# Calculated maximum shift of a host atom and density of states near the Fermi level for point defects in crystals that contain nickel

Each row is one of 9 point defects in crystals that contain nickel. The columns hold the maximum shift of a host atom and density of states near the Fermi level. We calculated them in the unnamed code with PBEsol.

| crystal | crystal structure | defect | max. shift of a host atom (Å) | DOS within 0.4 eV of the Fermi level (states/eV per atom) |
|---|---|---|---|---|
| Co5Ni4 | I4/mmm | Co vacancy (next to 8 Co and 4 Ni), cell of 26 atoms | 0.025 | 1.1 |
| MnFe2Ni5 | C222 | Fe vacancy, cell of 31 atoms | 0.172 | 1.1 |
| TaCo3Ni3Mo | Amm2 | Ta-on-Co antisite (site 1 of 2), cell of 32 atoms | 0.194 | 0.8 |
| Al6Co3NiRu2 | Pmmm | Al vacancy (next to 6 Al, 4 Co, 2 Ni and 2 Ru), cell of 23 atoms | 0.092 | 0.6 |
| Ni2AsP | C2/m | As-on-P antisite, cell of 32 atoms | 0.187 | 0.5 |
| AlNi | CsCl type | Al vacancy, cell of 31 atoms | 0.030 | 0.5 |
| Al7Ni | I4/mmm | C interstitial, cell of 33 atoms | 0.105 | 0.4 |
| Ni3PtSi4 | Pm | Pt-on-Ni antisite (site 2 of 3), cell of 32 atoms | 0.114 | 0.3 |
| NiPdGe | P4/nmm | Ni-on-Pd antisite, cell of 24 atoms | 0.078 | 0.2 |

Sort the crystals by the density of states near the Fermi level, and the maximum shift of a host atom shows no clear pattern. Of all crystals here, the Ta-on-Co antisite in TaCo3Ni3Mo has the largest maximum shift of a host atom: 0.194 Å. The Co vacancy in Co5Ni4 has the smallest maximum shift of a host atom: 0.025 Å.